Calculated Debye temperature, elastic constant C12 and minimum optical phonon frequency of crystals of space group R3

The table below gives the Debye temperature, elastic constant C12 and minimum optical phonon frequency of 20 crystals of space group R3, calculated with MACE-MPA-0 in MACE.

```
crystal        elastic Debye temperature (K)  C12 (GPa)  min. optical phonon at Γ (cm⁻¹)
Pd3RuSi3Ge                               331         67                             36.2
Sc2AlInSe6                               251         49                             52.8
AlGa3S6                                  313         85                             63.3
ScInBi2O6                                300         88                             73.8
AlGa4InP6                                385         58                             76.8
ScFeBi2O6                                333        107                             78.0
La3ScO6                                  369         77                             92.7
Sc2Ga3In3O12                             492        141                             99.7
Na2VBiO6                                 336         73                            102.0
ScAl2GaS6                                419         75                            104.8
Lu2MgHfO6                                420        125                            112.2
MgCdSn2O6                                432        121                            115.9
Sc3BiO6                                  479        124                            119.8
Al2SiSnO6                                549        143                            121.9
Co3IrSi4                                 537        166                            122.7
Gd2AlGaO6                                420        138                            123.9
Ti3VO6                                   544        168                            128.2
YScIn2O6                                 461        131                            134.0
Mg4SiGeSn2O12                            685        120                            135.1
YTiAl2O6                                 648        165                            154.7
```

There is a general tendency for the minimum optical phonon frequency to be higher where the Debye temperature is higher. This does not hold for Sc2Ga3In3O12 and Gd2AlGaO6. The Debye temperature of Sc2Ga3In3O12 is higher, at 492 K against 420 K, but its minimum optical phonon frequency is lower, at 99.7 cm⁻¹ against 123.9 cm⁻¹.

Another exception is Al2SiSnO6, whose Debye temperature of 549 K is higher than that of YScIn2O6 (461 K), while its minimum optical phonon frequency (121.9 cm⁻¹) is nonetheless lower than the value for YScIn2O6 (134.0 cm⁻¹). The Debye temperature is 331 K for Pd3RuSi3Ge and 336 K for Na2VBiO6, practically the same. The minimum optical phonon frequency, by contrast, is 36.2 cm⁻¹ and 102.0 cm⁻¹ respectively.